For 15 crystals that contain nitrogen we computed the minimum direct gap and formation energy at the PBEsol level in Quantum ESPRESSO 7.5. The results are given in the following table. The mean atomic mass needs no calculation of this kind, since the formula fixes it.

| crystal | mean atomic mass (u) | minimum direct gap (eV) | formation energy (eV/atom) |
|---|---|---|---|
| Y5InN6 (P2/m) | 54 | 0.56 | −1.54 |
| Y2Al2In3N7 (R3m) | 48 | 1.60 | −0.72 |
| Y2Sc2InN5 (R-3m) | 45 | 1.16 | −1.52 |
| AlGa2AsN2 (C222_1) | 45 | 0.89 | −0.43 |
| Sc2InN3 (Immm) | 41 | 1.59 | −1.32 |
| ScAlAsN (P3m1) | 40 | 1.61 | −1.05 |
| Ge3N4 (P31c) | 39 | 2.27 | −0.20 |
| Ge3N2O3 (Cmc2_1) | 37 | 1.38 | −0.89 |
| SrHfC3N6 (R3) | 35 | 3.72 | −0.71 |
| Al7InN8 (P3m1) | 26 | 1.43 | −1.27 |
| KCSN (Pbcm) | 24 | 3.99 | −0.42 |
| ScAl3N4 (Pm) | 23 | 3.71 | −1.53 |
| AlBN2 (C2) | 16 | 2.62 | −1.16 |
| SiC2N4 (Pm) | 15 | 2.39 | 0.08 |
| BN (zinc blende) | 12 | 8.86 | −1.39 |

We see no clear link between the minimum direct gap and the formation energy for these crystals.